# Mean nearest-neighbour distance, c-axis Drude plasma energy and Fermi velocity of crystals that contain vanadium

We calculated the mean nearest-neighbour distance, c-axis Drude plasma energy and Fermi velocity of 12 crystals that contain vanadium with PBEsol in VASP, and the results are listed below.

| crystal | structure | mean nearest-neighbour distance (Å) | c-axis Drude plasma energy (eV) | mean Fermi velocity (×10⁵ m/s) |
|---|---|---|---|---|
| NbVN2 | P3m1 | 1.8931 | 3.19 | 2.711 |
| NbVBC | P3m1 | 1.9699 | 6.27 | 5.310 |
| TaVN | P3m1 | 2.0514 | 5.43 | 4.734 |
| TiVCN | R3m | 2.0707 | 4.16 | 4.374 |
| TaVC | P3m1 | 2.0787 | 2.68 | 2.583 |
| TaVC2 | R-3m | 2.1302 | 4.94 | 4.940 |
| V2GaC | R-3m | 2.1743 | 4.14 | 3.220 |
| VMoSiC | P3m1 | 2.2243 | 3.51 | 2.491 |
| VP2 | P6/mmm | 2.4409 | 9.77 | 4.963 |
| VFe | CsCl type | 2.4593 | 5.65 | 2.823 |
| VGa2 | P6/mmm | 2.5370 | 4.42 | 2.801 |
| VAl2 | P6/mmm | 2.5545 | 3.79 | 2.405 |

A higher c-axis Drude plasma energy mostly goes with a higher Fermi velocity here, although the trend is not strict. VFe goes against this: its c-axis Drude plasma energy is higher than that of TiVCN (5.65 eV against 4.16 eV), yet its Fermi velocity is lower (2.823 ×10⁵ m/s against 4.374 ×10⁵ m/s).